This entry collects the Poisson's ratio, Debye temperature and mean nearest-neighbour distance of 12 crystals of space group R-3m. All values come from WC calculations run in SIESTA.

| crystal | Poisson's ratio | elastic Debye temperature (K) | mean nearest-neighbour distance (Å) |
|---|---|---|---|
| Al2NiAg | 0.333 | 378.34 | 2.56 |
| BaPbF6 | 0.330 | 249.47 | 2.20 |
| ZnSnS2 | 0.337 | 291.99 | 2.64 |
| Ta2Al3Co | 0.236 | 477.29 | 2.59 |
| LiYS2 | 0.230 | 393.46 | 2.70 |
| Pb2SO | 0.315 | 235.03 | 2.71 |
| In2BrCl | 0.384 | 122.34 | 3.17 |
| NaYS2 | 0.228 | 365.74 | 2.77 |
| NiO | 0.345 | 529.01 | 2.07 |
| Sr2AsBr | 0.251 | 221.66 | 3.11 |
| MgSnN2 | 0.193 | 647.31 | 2.25 |
| MgZrN2 | 0.208 | 738.36 | 2.24 |

The mean nearest-neighbour distance and the Debye temperature largely move against each other, and a lower Debye temperature is found mostly among the crystals whose mean nearest-neighbour distance is larger. Not every pair follows it, however. For Ta2Al3Co the mean nearest-neighbour distance is 2.59 Å and for BaPbF6 it is 2.20 Å, so Ta2Al3Co has the larger mean nearest-neighbour distance, but its Debye temperature of 477.29 K is higher than the 249.47 K found for BaPbF6. The mean nearest-neighbour distance ranges from 2.07 Å for NiO to 3.17 Å for In2BrCl.